Here you find calculated density of states near the Fermi level and work function for 10 films with (110) faces. The method is PBEsol, and the program is GPAW 26.7.0. Structure relaxation was a separate step. It used another method, r2SCAN.

| crystal | crystal structure | film | DOS within 0.2 eV of the Fermi level (states/eV per atom) | work function (eV) |
|---|---|---|---|---|
| Zr2Ta3C5(110) | – | 8 Å, Zr at the surface | 0.26 | 3.209 |
| ScH2(110) | fluorite | 8.4 Å | 0.29 | 2.296 |
| Ag8Au(110) | I4/mmm | 12.2 Å | 0.31 | 4.373 |
| TaC(110) | rock salt | 11.0 Å | 0.37 | 4.156 |
| LiPd2Sn(110) | Heusler | 8.9 Å | 0.40 | 4.316 |
| VO2(110) | P4_2/mnm | 6.4 Å | 0.41 | 5.360 |
| WAs(110) | I4_1md | 7.1 Å | 0.56 | 4.614 |
| RuO2(110) | rutile | 15.8 Å | 0.62 | 5.511 |
| TiTaSi4(110) | F222 | 6.2 Å | 0.63 | 4.236 |
| Ta(110) | bcc | 11.6 Å | 1.36 | 4.846 |

The density of states near the Fermi level spans from 0.26 states/eV per atom for Zr2Ta3C5(110) to 1.36 states/eV per atom for Ta(110). As a rule, a larger work function comes with a higher density of states near the Fermi level. There may be exceptions. Compare VO2(110) (work function 5.360 eV, density of states near the Fermi level 0.41 states/eV per atom) with TiTaSi4(110) (work function 4.236 eV, density of states near the Fermi level 0.63 states/eV per atom). VO2(110) has the larger work function, yet the lower density of states near the Fermi level. RuO2(110) and Ta(110) are also an exception. RuO2(110) has the larger work function (5.511 eV against 4.846 eV). But its density of states near the Fermi level is lower: 0.62 states/eV per atom against 1.36 states/eV per atom.